Calculations with optB88-vdW in CP2K supply the density of states near the Fermi level and Fermi velocity of 8 crystals that contain tantalum, which the following table sets side by side. The structures come from an earlier relaxation with PBEsol. One column, the mean atomic mass, stands apart: the formula determines it, not the calculations.

| crystal | structure | DOS within 0.2 eV of the Fermi level (states/eV per atom) | mean atomic mass (u) | mean Fermi velocity (×10⁵ m/s) |
|---|---|---|---|---|
| TaSiC2 | R3m | 0.4 | 58.3 | 3.634 |
| Ta3Al | R-3m | 0.8 | 142.5 | 4.420 |
| TaNbAsP | Imm2 | 0.2 | 94.9 | 3.269 |
| Ta2Mo | CdI2 type | 0.9 | 152.6 | 4.678 |
| TaNbN2 | P3m1 | 0.2 | 75.5 | 3.261 |
| TaNb | Cmmm | 1.4 | 136.9 | 5.419 |
| TiTaC | P3m1 | 1.0 | 80.3 | 2.679 |
| TiTaRu2 | P4/mmm | 0.8 | 107.7 | 3.467 |

The Fermi velocity ranges from 2.679 ×10⁵ m/s for TiTaC up to 5.419 ×10⁵ m/s for TaNb. Crystals with a higher mean atomic mass mostly have a higher Fermi velocity as well. The trend does not hold for TaNbAsP and TaSiC2. The mean atomic mass of TaNbAsP (94.9 u) exceeds that of TaSiC2 (58.3 u), while the Fermi velocity of TaNbAsP (3.269 ×10⁵ m/s) is lower than the 3.634 ×10⁵ m/s of TaSiC2.